# Comparing crystals that contain phosphorus by volume per atom and density

None of the numbers below were measured. The volume per atom and density of these 13 crystals that contain phosphorus were calculated with PBE in VASP. The average atomic mass comes from the chemical formula rather than from the calculations.

```
crystal	volume per atom (Å³)	mean atomic mass (u)	density (g/cm³)
BiP2 (R-3m)	27.48	90	5.5
In3P2 (R-3c)	26.47	81	5.1
LuAg3P4 (P-3m1)	18.56	78	7.0
Y2P (R-3m)	27.47	70	4.2
TaP3 (P6_3/mcm)	16.79	68	6.8
Ga4P (P-43m)	20.85	62	4.9
SbP2 (C2/c)	24.19	61	4.2
Ga3InP4 (Pm-3m)	18.34	56	5.1
Ga4PN3 (P-4m2)	13.73	44	5.3
GaP2 (P6_3/mmc)	18.09	44	4.0
LiYP (P-6m2)	27.77	42	2.5
Na2Li2ZrP2 (I4/mmm)	29.28	30	1.7
Al5P2 (I-4m2)	20.67	28	2.3
```

The density generally follows the mean atomic mass. Crystals with a higher mean atomic mass mostly show a higher density, even if not all of them do. Y2P and Ga4PN3 go against this trend. Y2P has the higher mean atomic mass (70 u against 44 u), yet its density is lower, at 4.2 g/cm³ against 5.3 g/cm³. Despite its heavier atoms, Y2P falls behind Ga4PN3 in density. Each of its atoms occupies 27.47 Å³, against 13.73 Å³ in Ga4PN3, and since density is mean atomic mass divided by volume per atom, this is the whole story. No crystal in the table exceeds the density of LuAg3P4, at 7.0 g/cm³, and none falls below that of Na2Li2ZrP2, at 1.7 g/cm³.